# Results for sheets that contain selenium: energy above the bulk and minimum direct gap

Calculated values of energy above the bulk and minimum direct gap are given for 12 sheets that contain selenium. All calculations were carried out in GPAW at the PBE+D3(BJ) level.

```
crystal             form  energy above the bulk (J/m²)  minimum direct gap (eV)
PtSnSe3S        4 layers                          0.53                      0.6
ZnPbTeSe    single layer                          0.33                      1.2
GeAsSe          2 layers                          0.38                      1.7
Zr3HfSe8        2 layers                          0.41                      0.8
ZrPtTe2Se2  single layer                          0.59                      0.6
Sn5SeS9         2 layers                          0.34                      1.1
HfSn3Se4S4  single layer                          0.35                      0.9
YInSe2S         3 layers                          0.40                      0.6
Sc3BiTe5Se  single layer                          0.50                      0.7
Bi4Te3Se3   single layer                          0.42                      1.3
Pt3Se5S         2 layers                          0.69                      0.4
As2Se2S         2 layers                          0.50                      0.9
```

- For most crystals in the table, a higher energy above the bulk is accompanied by a smaller minimum direct gap.
- An exception to this tendency is Bi4Te3Se3: its energy above the bulk is higher than that of HfSn3Se4S4 (0.42 J/m² against 0.35 J/m²), yet its minimum direct gap is larger (1.3 eV against 0.9 eV).
- A further exception is found for As2Se2S and YInSe2S: the energy above the bulk of As2Se2S is higher (0.50 J/m² against 0.40 J/m²), yet its minimum direct gap is larger (0.9 eV against 0.6 eV).
- At the upper end of the range of energy above the bulk lies Pt3Se5S with 0.69 J/m². At the lower end lies ZnPbTeSe with 0.33 J/m².